For 9 crystals of space group R-3m, the table reports the volume per atom, maximum zone-centre phonon frequency without LO shift and minimum optical phonon frequency, computed at the r2SCAN level in the unnamed code.

| crystal | volume per atom (Å³) | max. phonon at Γ, no LO shift (cm⁻¹) | min. optical phonon at Γ (cm⁻¹) |
|---|---|---|---|
| Cs2BrCl | 45.9 | 114 | 48 |
| K4PI | 44.3 | 220 | 43 |
| K4PBr | 40.5 | 222 | 50 |
| K4PCl | 38.0 | 225 | 59 |
| SnPb6S7 | 26.4 | 237 | -34 |
| Nb2Mo3 | 16.5 | 245 | 200 |
| Al2In2CoAu | 19.3 | 344 | 76 |
| NaLuO2 | 13.1 | 510 | 137 |
| ThGa2C | 19.3 | 974 | -255 |

- Within the table, the maximum zone-centre phonon frequency without LO shift is highest for ThGa2C, at 974 cm⁻¹, and lowest for Cs2BrCl, at 114 cm⁻¹.
- In general, a larger volume per atom is accompanied by a lower maximum zone-centre phonon frequency without LO shift, with some exceptions.
- ThGa2C and Nb2Mo3 run against the tendency: with a volume per atom of 19.3 Å³ against 16.5 Å³, ThGa2C has the larger volume per atom, whereas its maximum zone-centre phonon frequency without LO shift, 974 cm⁻¹ against 245 cm⁻¹, is higher.
- Along the series K4PCl 225 cm⁻¹, K4PBr 222 cm⁻¹, K4PI 220 cm⁻¹, in which one element is replaced by the next one down its group, the maximum zone-centre phonon frequency without LO shift decreases at each step.

In the phonon tables, a negative frequency denotes an imaginary frequency, which indicates that the structure is not stable in the form given.